# Crystals of two elements: volume per atom and minimum direct gap

Below are volume per atom and minimum direct gap for 11 crystals of two elements. The values come from LDA calculations run in SIESTA. Unlike the other columns, the mean atomic mass needs no calculation. The formula fixes it.

| crystal | structure | volume per atom (Å³) | minimum direct gap (eV) | mean atomic mass (u) |
|---|---|---|---|---|
| SiGe3 | P-3m1 | 21.9 | 0.25 | 61.5 |
| As2S3 | R-3m | 19.1 | 0.33 | 49.2 |
| Ca3Bi2 | P-3m1 | 32.7 | 0.47 | 107.6 |
| InI | Cmcm | 33.7 | 0.92 | 120.9 |
| MoSe2 | R3m | 19.6 | 1.57 | 84.6 |
| MgO | P4/nmm | 15.1 | 1.73 | 20.2 |
| MoS2 | R3m | 16.9 | 1.84 | 53.4 |
| GeO2 | I4_1/amd | 10.5 | 2.73 | 34.9 |
| ZrO2 | P2_1/c | 11.4 | 3.59 | 41.1 |
| Sc2O3 | R-3c | 11.2 | 4.27 | 27.6 |
| AlN | R3m | 10.2 | 4.49 | 20.5 |

- Crystals with a higher mean atomic mass mostly have a larger volume per atom as well.
- The tendency does not always hold. For GeO2, the mean atomic mass is higher than for MgO (34.9 u against 20.2 u), and still its volume per atom is smaller (10.5 Å³ against 15.1 Å³).
- Split the table into the 4 crystals that contain oxygen and the rest. The mean volume per atom is 12.1 Å³ in the first group and 22.0 Å³ in the second.
- 33.7 Å³ for InI is the largest volume per atom listed. The smallest is 10.2 Å³, for AlN.